This table lists the formation energy, mean nearest-neighbour distance and band gap of 15 crystals of space group Cm that contain sulfur. All values were calculated with PBEsol in CP2K.

```
crystal       formation energy (eV/atom)  mean nearest-neighbour distance (Å)  band gap (eV)
KPH2SO3                            -1.60                                 1.51          4.523
Nb2B2S7O                           -0.83                                 1.91          0.261
CoNiGeS4                           -0.43                                 2.21          0.000
CoNiPbS4                           -0.29                                 2.24          0.000
Sc2AlGaS5O                         -1.63                                 2.25          0.648
AlGaIn2S5O                         -0.88                                 2.28          0.632
TaNb2VS10                          -0.62                                 2.31          0.000
Cd2Cu2SeS3                         -0.34                                 2.34          0.000
TiSn3TeSe3S4                       -0.48                                 2.58          0.000
Pt2Pb3SeS4                         -0.35                                 2.67          0.000
Sb4Te3S3                            0.05                                 2.72          0.000
SbAsTe2S                           -0.09                                 2.76          0.243
Sb4Te3SeS2                          0.05                                 2.76          0.000
Sb4Te3Se2S                          0.03                                 2.81          0.000
BiSbTe2S                           -0.20                                 2.94          0.235
```

The largest mean nearest-neighbour distance here is that of BiSbTe2S, 2.94 Å, and the smallest is that of KPH2SO3, 1.51 Å. Across the table, a higher formation energy tends to go with a larger mean nearest-neighbour distance. CoNiPbS4 and TiSn3TeSe3S4 are an example where the tendency fails: the formation energy of CoNiPbS4 is higher (-0.29 eV/atom against -0.48 eV/atom), and still its mean nearest-neighbour distance, 2.24 Å, is smaller than the 2.58 Å found for TiSn3TeSe3S4. A further exception is Sb4Te3S3. Its formation energy is higher than that of BiSbTe2S (0.05 eV/atom against -0.20 eV/atom), but its mean nearest-neighbour distance is smaller (2.72 Å against 2.94 Å). Compare KPH2SO3 and Sc2AlGaS5O. Their formation energies, -1.60 eV/atom and -1.63 eV/atom, are close, while their mean nearest-neighbour distances are not: 1.51 Å for KPH2SO3, 2.25 Å for Sc2AlGaS5O.